Calculated formation energy, volume per atom and density of crystals that contain aluminium

We calculated the formation energy, volume per atom and density of 7 crystals that contain aluminium with PBEsol, using VASP, and collected the results in the table. The mean atomic mass column needs no calculation of the crystal. The formula fixes it.

```
crystal        structure  formation energy (eV/atom)  volume per atom (Å³)  density (g/cm³)  mean atomic mass (u)
Al2In4AsPN4           Cm                      -0.232                 17.10              5.5                  56.3
AlBSb2              P3m1                       0.343                 23.34              5.0                  70.3
TiTaAl2           I4/mmm                      -0.334                 15.97              7.3                  70.7
AlGa2In2SbAs4         Cm                      -0.233                 25.99              5.2                  81.8
Hf6AlSiC4          P-6m2                      -0.910                 14.59             11.1                  97.8
ZrTa8AlC6          P-6m2                      -0.602                 13.03             13.0                 102.4
AlIn2Sb3          C222_1                      -0.084                 32.70              5.3                 103.7
```

- Compare the density and volume per atom columns: a higher density tends to go with a smaller volume per atom.
- One pair that goes against it is AlIn2Sb3 (density 5.3 g/cm³, volume per atom 32.70 Å³) and AlBSb2 (density 5.0 g/cm³, volume per atom 23.34 Å³). AlIn2Sb3 has the higher density, yet its volume per atom is larger.
- Why is AlIn2Sb3 denser than AlBSb2 when its atoms take up more room? Density is mean atomic mass divided by volume per atom, and the mean atomic mass of AlIn2Sb3 is 103.7 u, compared with 70.3 u for AlBSb2. That explains it.
- The volume per atom ranges from 13.03 Å³ for ZrTa8AlC6 up to 32.70 Å³ for AlIn2Sb3.
- Averaged over the 3 crystals that contain antimony, the volume per atom is 27.34 Å³. The remaining crystals average 15.17 Å³.

Some of these crystals exist only on paper, and calculations like these do not show which of them can be made.